LDA calculations in SIESTA gave the ionisation energy, minimum direct gap and electron affinity listed here for 19 films that contain oxygen. The crystal structures had been relaxed with r2SCAN beforehand.

| crystal | crystal structure | film | ionisation energy (eV) | minimum direct gap (eV) | electron affinity (eV) |
|---|---|---|---|---|---|
| Ba2Sr2P2O(100) | I4/mmm | 9.6 Å | 1.7 | 1.17 | 0.6 |
| Sr2Ca2BiSbO(100) | I4mm | 9.5 Å | 2.4 | 0.47 | 1.9 |
| LiTaO2(11-20) | P6_3/mmc | 7.2 Å | 3.1 | 0.22 | 2.9 |
| ScInCu2O4(11-20) | P-3m1 | 4.9 Å | 4.7 | 0.66 | 4.1 |
| MgZn2Cd3O6(10-10) | P31m | 10.1 Å | 5.9 | 0.96 | 4.9 |
| Nb2O5(010) | Pmmn | 6.4 Å | 6.0 | 2.73 | 4.2 |
| ZnCdO2(010) | Cm | 6.8 Å | 6.2 | 0.99 | 5.2 |
| Ag2SO4(010) | Fddd | 11.3 Å | 6.3 | 1.39 | 5.1 |
| InGaZnO4(11-20) | R3m | 6.6 Å | 6.6 | 1.72 | 5.0 |
| Ge2N2O(110) | Cmc2_1 | 9.8 Å | 6.7 | 2.19 | 4.7 |
| CaLi2SiO4(100) | I-42m | 5.0 Å | 6.7 | 3.44 | 3.3 |
| ZrO2(101) | P4_2/nmc | 5.9 Å | 6.7 | 3.79 | 3.3 |
| Al2O3(11-20) | R3m | 9.0 Å | 7.0 | 3.49 | 3.7 |
| Ga2O3(100) | C2/m | 17.9 Å | 7.3 | 2.08 | 5.2 |
| TaRhO4(110) | I4_1md | 4.7 Å | 7.3 | 0.91 | 6.7 |
| GeO2(101) | rutile | 9.7 Å | 7.5 | 1.40 | 6.1 |
| TaAlO4(100) | C2/m | 17.4 Å | 7.8 | 3.73 | 4.2 |
| SnSiO4(110) | C222_1 | 5.1 Å | 8.5 | 2.87 | 5.9 |
| SiO2(100) | rutile | 6.3 Å | 9.0 | 4.65 | 4.3 |

The minimum direct gap ranged from 0.22 eV for LiTaO2(11-20) to 4.65 eV for SiO2(100). A tendency showed between minimum direct gap and ionisation energy: the two mostly rose together.

The comparison of Nb2O5(010) with TaRhO4(110) ran the other way. With 2.73 eV against 0.91 eV, Nb2O5(010) had the larger minimum direct gap, yet its ionisation energy of 6.0 eV was lower than the 7.3 eV of TaRhO4(110). Crystals that contain silicon, 3 in all, averaged 3.65 eV in minimum direct gap, against 1.74 eV for the remaining ones.